Calculations with r2SCAN in VASP 6.6.1 gave the effective electron mass and mean nearest-neighbour distance listed here for 11 crystals that contain tin.

```
crystal     structure  electron mass (mₑ)  mean nearest-neighbour distance (Å)
CsSnICl2       P4/mmm               0.091                                3.098
MgSnTeSe         P3m1               0.158                                2.731
Sn2TeS3            C2               0.351                                2.473
BaSnF6            R-3               0.649                                2.083
Mg2TiSnO6        Pmm2               0.485                                1.928
TiSi2SnO8        Pmmm               1.033                                1.852
SrAl2SnO6         R32               0.323                                1.961
CdSnO3            R32               0.188                                2.112
CaHf2SnO6        Amm2               0.842                                2.059
AlAgSnTe4         I-4               0.400                                2.685
SiSnPb2As4        I-4               0.484                                2.549
```

At 3.098 Å, the mean nearest-neighbour distance of CsSnICl2 is the largest in the table. The smallest is that of TiSi2SnO8, at 1.852 Å. Crystals with a larger effective electron mass mostly have a smaller mean nearest-neighbour distance. AlAgSnTe4 and CdSnO3 go against this tendency. The effective electron mass of AlAgSnTe4 is larger (0.400 mₑ against 0.188 mₑ), yet its mean nearest-neighbour distance is larger: 2.685 Å against 2.112 Å. SiSnPb2As4 compared with SrAl2SnO6 gives a second exception. Its effective electron mass is larger (0.484 mₑ against 0.323 mₑ), and its mean nearest-neighbour distance is nevertheless larger (2.549 Å against 1.961 Å). Although their effective electron masses are close (0.485 mₑ for Mg2TiSnO6, 0.484 mₑ for SiSnPb2As4), the mean nearest-neighbour distance of Mg2TiSnO6 is 1.928 Å and that of SiSnPb2As4 is 2.549 Å.